### Calculated values of mean nearest-neighbour distance, maximum zone-centre phonon frequency without LO shift, minimum optical phonon frequency and density across crystals of three elements

What follows is a table of mean nearest-neighbour distance, maximum zone-centre phonon frequency without LO shift, minimum optical phonon frequency and density for 18 crystals of three elements, computed with MACE at the MACE-MPA-0 level.

| crystal | mean nearest-neighbour distance (Å) | max. phonon at Γ, no LO shift (cm⁻¹) | min. optical phonon at Γ (cm⁻¹) | density (g/cm³) |
|---|---|---|---|---|
| VAu3O4 (I-42m) | 1.99 | 760.2 | −120.50 | 9.082 |
| Sr3TiO5 (I4/mcm) | 2.17 | 757.1 | −87.29 | 4.583 |
| TiSiO4 (Ima2) | 1.69 | 1072.0 | −82.14 | 1.676 |
| Hf3Nb2S10 (I4/mmm) | 2.66 | 274.0 | −51.50 | 5.892 |
| TiNb2N3 (Immm) | 2.15 | 504.7 | 39.72 | 7.279 |
| ZrRu2Mo (P4/mmm) | 2.74 | 175.5 | 46.06 | 9.801 |
| V3Cd8Pd (P4/mmm) | 2.96 | 170.8 | 47.19 | 8.370 |
| CoPt3Si8 (Pmmm) | 2.40 | 343.4 | 50.50 | 7.732 |
| Ga2SbP (R3m) | 2.46 | 332.6 | 56.68 | 4.801 |
| Al3Ni2Cu (Cmmm) | 2.49 | 328.1 | 58.89 | 5.902 |
| TaPbO3 (cubic perovskite) | 2.22 | 399.2 | 66.41 | 10.553 |
| NbVN2 (Pmma) | 2.12 | 662.5 | 71.83 | 7.309 |
| Ti2Nb3N5 (R-3m) | 2.16 | 531.0 | 80.02 | 7.130 |
| ZrHf5N6 (C2/m) | 2.25 | 487.1 | 84.43 | 12.577 |
| GaInN2 (P3m1) | 2.01 | 633.8 | 101.51 | 6.380 |
| Mn2AlB (Pmn2_1) | 2.10 | 596.2 | 108.01 | 5.616 |
| LuTiN2 (P4/mmm) | 2.24 | 563.4 | 157.83 | 9.092 |
| ZrTi4N5 (I4/m) | 2.10 | 588.9 | 161.07 | 5.751 |

The mean nearest-neighbour distance ranges from 1.69 Å for TiSiO4 up to 2.96 Å for V3Cd8Pd. As a rule, though not without exceptions, the crystals whose maximum zone-centre phonon frequency without LO shift is higher are those whose mean nearest-neighbour distance is smaller. One departure from this trend is Sr3TiO5: its maximum zone-centre phonon frequency without LO shift of 757.1 cm⁻¹ is higher than that of ZrTi4N5 (588.9 cm⁻¹), yet its mean nearest-neighbour distance, 2.17 Å, is larger than the 2.10 Å of ZrTi4N5.

Wherever a phonon table contains a negative frequency, that value denotes an imaginary mode, and the structure in question is therefore not stable as given.